Values of formation energy, mean nearest-neighbour distance and density in crystals of three elements

The formation energy, mean nearest-neighbour distance and density of 7 crystals of three elements are given in the table. All of them were obtained from calculations with PBEsol in VASP 6.6.1.

<table>
<tr><th>crystal</th><th>formation energy (eV/atom)</th><th>mean nearest-neighbour distance (Å)</th><th>density (g/cm³)</th></tr>
<tr><td>LaCuO3 (cubic perovskite)</td><td>-2.108</td><td>2.069</td><td>7.5</td></tr>
<tr><td>Y3Sc4N7 (Cm)</td><td>-1.941</td><td>2.260</td><td>5.1</td></tr>
<tr><td>Lu2HfB6 (R-3m)</td><td>-0.858</td><td>2.064</td><td>10.5</td></tr>
<tr><td>Co3IrSi8 (Cmmm)</td><td>-0.563</td><td>2.306</td><td>6.2</td></tr>
<tr><td>TaNb2W3 (P1)</td><td>-0.078</td><td>2.739</td><td>15.4</td></tr>
<tr><td>TaMoSi2 (R-3m)</td><td>0.078</td><td>2.499</td><td>8.7</td></tr>
<tr><td>Mn2Fe5Ni (Amm2)</td><td>0.107</td><td>2.398</td><td>8.6</td></tr>
</table>

The mean nearest-neighbour distance ranges from 2.064 Å for Lu2HfB6 up to 2.739 Å for TaNb2W3. There is a tendency for a higher formation energy to go with a larger mean nearest-neighbour distance. It is a tendency, not a strict rule. An example that does not fit is Mn2Fe5Ni, whose formation energy of 0.107 eV/atom is higher than the -0.078 eV/atom of TaNb2W3, while its mean nearest-neighbour distance, at 2.398 Å, is smaller than the 2.739 Å of TaNb2W3.